Calculations with PBE+D3(BJ) in Quantum ESPRESSO 7.5 yield the effective hole mass, effective electron mass and minimum direct gap of 12 crystals that contain aluminium, which the table collects.

```
crystal    structure  hole mass (mₑ)  electron mass (mₑ)  minimum direct gap (eV)
Al2AsPO8        P222             4.6                 0.7                     3.67
AlCuBr4         Cmmm             1.2                 0.3                     0.52
AlAuSe2       Pmn2_1             0.3                 0.4                     0.38
AlB5As6         Amm2             0.5                 0.1                     0.68
Al2GaBN4        Amm2             2.0                 0.3                     2.02
AlIn2B3N6        P-6             2.1                 0.7                     2.05
Al4PN3         P-6m2             1.5                 0.2                     1.45
AlGaB2N4       P-6m2             0.6                 0.8                     2.32
Al2B4PN5        Amm2             1.1                 0.5                     0.99
AlB2N3      P6_3/mmc             2.2                 0.7                     2.39
AlB7P8          Imm2             0.4                 0.4                     0.76
Al2PN          P-6m2             1.2                 0.1                     0.64
```

Of the crystals in the table, Al2AsPO8 has the largest effective hole mass, 4.6 mₑ, and AlAuSe2 the smallest effective hole mass, 0.3 mₑ. In most cases, where the effective hole mass is larger, the minimum direct gap is larger too. AlCuBr4 and AlB7P8 depart from this pattern. The effective hole mass is larger for AlCuBr4 (1.2 mₑ) than for AlB7P8 (0.4 mₑ), yet the minimum direct gap of AlCuBr4, at 0.52 eV, is smaller than the 0.76 eV found for AlB7P8. The comparison of Al4PN3 with AlGaB2N4 gives one more exception. The effective hole mass is larger for Al4PN3 (1.5 mₑ) than for AlGaB2N4 (0.6 mₑ), whereas Al4PN3's minimum direct gap of 1.45 eV is smaller than the 2.32 eV found for AlGaB2N4.